**A table of formation energy and effective electron mass for crystals that contain sulfur**

The table below gives the formation energy and effective electron mass for 11 crystals that contain sulfur. All numbers come from optB88-vdW calculations run in CP2K.

```
crystal     structure  formation energy (eV/atom)  electron mass (mₑ)
HfS2        CdI2 type                      -1.874               0.614
HfSeS            P2/m                      -1.630               0.435
LaLuNb2S8         I-4                      -1.534               1.301
HfPtS4           P2/m                      -1.106               0.429
Cs2PdPt2S4       C2/m                      -0.884               1.635
In2CdS4        spinel                      -0.791               0.093
ZnHgPb6S8        P2/m                      -0.667               0.217
PtSnS4           C2/m                      -0.550               0.416
SiSeS            P3m1                      -0.445               0.340
GeSn3Se3S5         Pm                      -0.352               0.150
Au2GeS3            Cc                      -0.152               0.212
```

The largest effective electron mass in the table belongs to Cs2PdPt2S4 (1.635 mₑ). The smallest effective electron mass belongs to In2CdS4 (0.093 mₑ). The columns for effective electron mass and formation energy show a trend. The formation energy mostly decreases as the effective electron mass increases. One exception can be seen when Cs2PdPt2S4 is compared with HfSeS. Cs2PdPt2S4 has the larger effective electron mass, 1.635 mₑ against 0.435 mₑ. But its formation energy is higher, -0.884 eV/atom against -1.630 eV/atom.

The calculations say nothing about whether a crystal can be made. Some of the crystals in this list are only on paper.